This table gives calculated values, not measured ones: the density and mean nearest-neighbour distance of 9 crystals that contain oxygen, obtained with PET-OMat-S in UPET 0.3.1.

| crystal | structure | density (g/cm³) | mean nearest-neighbour distance (Å) |
|---|---|---|---|
| BaIrO3 | cubic perovskite | 9.21 | 2.2106 |
| BaEuSn2O6 | P4/mmm | 7.21 | 2.2448 |
| Sr2TaInO6 | I4/m | 6.80 | 2.1402 |
| BaSr2Sn3O9 | P-3m1 | 6.35 | 2.2273 |
| AlIn3Cu4O8 | P2/m | 5.94 | 1.9189 |
| MgSnO2 | R3m | 4.59 | 2.0955 |
| Mg3NiO4 | Pm-3m | 4.24 | 2.1234 |
| CaSc2NbO6 | R32 | 4.15 | 2.0139 |
| Li2TiSiO5 | P4/nmm | 3.00 | 1.7579 |

The table shows a tendency for the density to increase along with the mean nearest-neighbour distance. Mg3NiO4 departs from this tendency: its mean nearest-neighbour distance is larger than that of AlIn3Cu4O8 (2.1234 Å against 1.9189 Å), yet its density is lower (4.24 g/cm³ against 5.94 g/cm³).